Calculated density and volume per atom for crystals that contain bismuth

I ran PET-OMat-S calculations in UPET for 10 crystals that contain bismuth. The table gives their density and volume per atom. The mean atomic mass is simply taken from the composition. Not all of these crystals are known to be makeable. Calculations of this kind cannot settle that. Some exist only on paper.

```json
[
  {"crystal": "Ba3BiN (Pm-3m)", "density (g/cm³)": 5.99, "volume per atom (Å³)": 35.2, "mean atomic mass (u)": 127.0},
  {"crystal": "Ag3Bi2SbS6 (P-3m1)", "density (g/cm³)": 6.58, "volume per atom (Å³)": 22.2, "mean atomic mass (u)": 88.0},
  {"crystal": "YBi2O4F (P4/mmm)", "density (g/cm³)": 7.70, "volume per atom (Å³)": 15.9, "mean atomic mass (u)": 73.7},
  {"crystal": "AlRuBi2O6 (R-3)", "density (g/cm³)": 8.94, "volume per atom (Å³)": 11.9, "mean atomic mass (u)": 64.2},
  {"crystal": "Fe12SnPbBi2 (P-6m2)", "density (g/cm³)": 9.73, "volume per atom (Å³)": 15.1, "mean atomic mass (u)": 88.4},
  {"crystal": "Bi3Sb (Fm-3m)", "density (g/cm³)": 10.10, "volume per atom (Å³)": 30.8, "mean atomic mass (u)": 187.2},
  {"crystal": "CuAuSnBi (Pmm2)", "density (g/cm³)": 10.64, "volume per atom (Å³)": 23.0, "mean atomic mass (u)": 147.1},
  {"crystal": "InCuAuBi (P3m1)", "density (g/cm³)": 10.73, "volume per atom (Å³)": 22.6, "mean atomic mass (u)": 146.1},
  {"crystal": "PdBi2 (C2/m)", "density (g/cm³)": 11.06, "volume per atom (Å³)": 26.2, "mean atomic mass (u)": 174.8},
  {"crystal": "Cu2AuBi3 (P-3m1)", "density (g/cm³)": 11.25, "volume per atom (Å³)": 23.4, "mean atomic mass (u)": 158.5}
]
```

Crystals with a higher density mostly have a higher mean atomic mass as well. It is a tendency, not a strict rule. AlRuBi2O6 is one case that doesn't fit. Its density of 8.94 g/cm³ is higher than the 5.99 g/cm³ of Ba3BiN. Its mean atomic mass of 64.2 u is lower than the 127.0 u of Ba3BiN. Ba3BiN has the heavier atoms on average. It still comes out less dense than AlRuBi2O6. That is because its atoms take up more room: 35.2 Å³ for Ba3BiN, 11.9 Å³ for AlRuBi2O6. With density being mean atomic mass over volume per atom, the volume difference carries it. Another exception is InCuAuBi compared with Bi3Sb. InCuAuBi has the higher density, at 10.73 g/cm³ against 10.10 g/cm³. Its mean atomic mass is nonetheless lower, at 146.1 u against 187.2 u for Bi3Sb. Why is Bi3Sb less dense than InCuAuBi, although its atoms are heavier? The volume per atom explains it fully. For Bi3Sb it is 30.8 Å³, and for InCuAuBi it is 22.6 Å³. Density is mean atomic mass over volume per atom, so the larger volume more than offsets the larger mass. The mean density is 10.87 g/cm³ for the 3 crystals that contain copper. It is 8.59 g/cm³ for all others. Cu2AuBi3 has the highest density in the table, at 11.25 g/cm³. Ba3BiN has the lowest, at 5.99 g/cm³.